**Mean nearest-neighbour distance and density of crystals that contain chlorine**

The table below lists the mean nearest-neighbour distance and density of 6 crystals that contain chlorine, which we calculate with MACE-MPA-0 in MACE.

```
crystal            mean nearest-neighbour distance (Å)  density (g/cm³)
Li3ClO (Pm-3m)                                  2.1204             2.00
ThCl4 (I4_1/amd)                                2.7426             4.40
K2CuSbCl6 (Fm-3m)                               2.7664             2.82
CaBrCl (P2/m)                                   2.8143             2.71
Cs2YAgCl6 (Fm-3m)                               2.9051             3.48
K2BrCl (R-3m)                                   3.2490             2.29
```

The mean nearest-neighbour distance ranges from 2.1204 Å for Li3ClO to 3.2490 Å for K2BrCl. In this table, density and mean nearest-neighbour distance show no clear relation.